## Calculated surface energy and mean nearest-neighbour distance for films with (100) faces that contain oxygen

Here are 17 films with (100) faces that contain oxygen with their surface energy and mean nearest-neighbour distance. The values come from PBEsol calculations run in GPAW 26.7.0.

| crystal | crystal structure | film | surface energy (J/m²) | mean nearest-neighbour distance (Å) |
|---|---|---|---|---|
| SiO2(100) | Pna2_1 | 10.2 Å | 2.02 | 1.592 |
| MgGeO3(100) | Pnma | 10.3 Å | 1.47 | 1.888 |
| SnO2(100) | rutile | 11.9 Å | 1.30 | 2.039 |
| Y2TeO2(100) | I4/mmm | 7.8 Å | 1.16 | 2.320 |
| Sr2TiSnO6(100) | I4/m | 11.2 Å | 1.15 | 2.046 |
| SiGeO4(100) | P-42_1m | 4.3 Å | 1.13 | 1.752 |
| GeO2(100) | P4_2/mnm | 8.8 Å | 1.11 | 1.863 |
| TiO2(100) | rutile | 6.9 Å | 0.94 | 1.871 |
| HfSiO4(100) | P-42_1m | 6.7 Å | 0.90 | 1.711 |
| HfGeO4(100) | Cmmm | 6.5 Å | 0.83 | 1.891 |
| VO2(100) | rutile | 4.5 Å | 0.83 | 1.791 |
| ZrTiO4(100) | Pmma | 7.8 Å | 0.78 | 1.919 |
| Al2O3(100) | C2/m | 22.9 Å | 0.75 | 1.798 |
| SnSiO4(100) | I-4 | 5.3 Å | 0.56 | 1.712 |
| TiVO4(100) | I-4m2 | 3.7 Å | 0.53 | 1.804 |
| NaNO2(100) | Imm2 | 3.5 Å | 0.16 | 1.518 |
| RbTlO(100) | P4/nmm | 10.2 Å | 0.12 | 2.283 |

There is no clear trend linking mean nearest-neighbour distance to surface energy among these crystals. The surface energy runs from 0.12 J/m² for RbTlO(100) up to 2.02 J/m² for SiO2(100).